Change in volume per atom and distance to the site's neighbours across chlorine-doped crystals

Here are 8 chlorine-doped crystals with their change in volume per atom and distance to the site's neighbours. These values come from PBEsol calculations run in GPAW 26.7.0.

<table>
<tr><th>crystal</th><th>crystal structure</th><th>defect</th><th>change in volume (%)</th><th>mean distance to neighbours (Å)</th></tr>
<tr><td>ZnSe</td><td>wurtzite</td><td>Cl-doped, cell of 36 atoms</td><td>1.3</td><td>2.559</td></tr>
<tr><td>Cs6ZnSnS6</td><td>Cm</td><td>Cl-doped, cell of 28 atoms</td><td>0.7</td><td>2.829</td></tr>
<tr><td>MgZn5O6</td><td>P3m1</td><td>Cl-doped, cell of 36 atoms</td><td>3.9</td><td>2.418</td></tr>
<tr><td>NbMoB4</td><td>Pmmm</td><td>Cl-doped, cell of 24 atoms</td><td>6.7</td><td>2.223</td></tr>
<tr><td>Pb3SeS2</td><td>P-3m1</td><td>Cl-doped, cell of 24 atoms</td><td>1.0</td><td>3.062</td></tr>
<tr><td>ZnCdO2</td><td>P3m1</td><td>Cl-doped, cell of 36 atoms</td><td>3.6</td><td>2.533</td></tr>
<tr><td>RbSn2AsBr2</td><td>P-6m2</td><td>Cl-doped, cell of 24 atoms</td><td>-0.9</td><td>3.211</td></tr>
<tr><td>Ba3Sr3P4O16</td><td>C2/m</td><td>Cl-doped, cell of 26 atoms</td><td>13.4</td><td>2.810</td></tr>
</table>

Looking down the columns, crystals with a larger distance to the site's neighbours usually show a smaller change in volume per atom. For Cl-doped Ba3Sr3P4O16 and Cl-doped MgZn5O6, the distance to the site's neighbours is 2.810 Å and 2.418 Å, and the change in volume per atom is 13.4 % and 3.9 %. Here the crystal with the larger distance to the site's neighbours has the larger change in volume per atom, against the tendency. If you sort by distance to the site's neighbours, Cl-doped RbSn2AsBr2 comes out on top with 3.211 Å and Cl-doped NbMoB4 at the bottom with 2.223 Å.